## Point defects in crystals that contain silver: distance to the site's neighbours and density of states near the Fermi level

I used VASP 6.6.1 with r2SCAN to calculate the distance to the site's neighbours and density of states near the Fermi level of 9 point defects in crystals that contain silver, and the table lists the results.

| crystal | crystal structure | defect | mean distance to neighbours (Å) | DOS within 0.4 eV of the Fermi level (states/eV per atom) |
|---|---|---|---|---|
| Cu3Ag | C2/m | 8.33% Pd | 2.667 | 0.28 |
| ZnAg3 | P6_3/mmc | 25% Cu | 2.836 | 0.28 |
| Ag | R-3m | 3.7% Au | 2.906 | 0.26 |
| AlAg | P3m1 | Au-doped, cell of 32 atoms | 2.912 | 0.31 |
| In3Ag2Au3Pd4 | Imm2 | 16.7% Hg | 2.916 | 0.31 |
| AlAg4 | R-3m | 6.25% In | 2.927 | 0.28 |
| ScAg | CsCl type | Zr-doped, cell of 32 atoms | 2.954 | 0.87 |
| RbIn6Ag4 | P-6m2 | 25% Hg | 3.015 | 0.33 |
| SrGaAg2 | R-3m | 25% Ca | 3.487 | 0.44 |

Zr-doped ScAg has the highest density of states near the Fermi level in the table, at 0.87 states/eV per atom, while Ag with 3.7% Au has the lowest, at 0.26 states/eV per atom. The table shows a general trend of higher densities of states near the Fermi level in crystals with larger distances to the site's neighbours. The tendency does not hold for Ag with 3.7% Au and Cu3Ag with 8.33% Pd. The distance to the site's neighbours is 2.906 Å for Ag with 3.7% Au and 2.667 Å for Cu3Ag with 8.33% Pd, so it is larger for Ag with 3.7% Au, whereas the density of states near the Fermi level of Ag with 3.7% Au (0.26 states/eV per atom) is lower than that of Cu3Ag with 8.33% Pd (0.28 states/eV per atom). Another case I found runs against the trend as well. For AlAg4 with 6.25% In the distance to the site's neighbours is 2.927 Å and for Au-doped AlAg it is 2.912 Å, so AlAg4 with 6.25% In has the larger distance to the site's neighbours. Even so, the density of states near the Fermi level of AlAg4 with 6.25% In, 0.28 states/eV per atom, is lower than that of Au-doped AlAg, 0.31 states/eV per atom. The distance to the site's neighbours does not separate AlAg4 with 6.25% In and Zr-doped ScAg (2.927 Å against 2.954 Å), but the density of states near the Fermi level does, at 0.28 states/eV per atom and 0.87 states/eV per atom.